The table below lists 10 crystals that contain phosphorus with their bulk modulus, elastic constant C44 and elastic constant C11, all of them calculated with PET-OMat-S in UPET.

| crystal | structure | bulk modulus (GPa) | C44 (GPa) | C11 (GPa) |
|---|---|---|---|---|
| RbTi2PC | P4mm | 48.45 | 4.62 | 108.8 |
| Co2PI | P-6m2 | 99.08 | 5.86 | 156.9 |
| GaTlAsP | P3m1 | 51.41 | 23.23 | 83.0 |
| Al2SbP | R3m | 59.49 | 27.12 | 104.7 |
| LiBePS4 | I-4 | 36.36 | 29.32 | 63.7 |
| Al4AsP3 | P6_3mc | 78.47 | 38.07 | 143.1 |
| NiP2 | Pa-3 | 142.45 | 69.45 | 308.4 |
| Ga2BP3 | I-4m2 | 98.69 | 75.60 | 190.7 |
| CrFeCo2P2 | P-62m | 185.65 | 113.17 | 324.0 |
| NiWP2 | P-3m1 | 185.25 | 133.97 | 280.3 |

The bulk modulus and the elastic constant C11 go the same way on the whole, in that the higher the one, the higher the other, as a rule rather than without fail. An exception is Co2PI: its bulk modulus is higher than that of Ga2BP3 (99.08 GPa against 98.69 GPa), yet its elastic constant C11 is lower (156.9 GPa against 190.7 GPa). CrFeCo2P2 comes out with the highest elastic constant C11 in the table, 324.0 GPa, while LiBePS4 has the lowest, 63.7 GPa.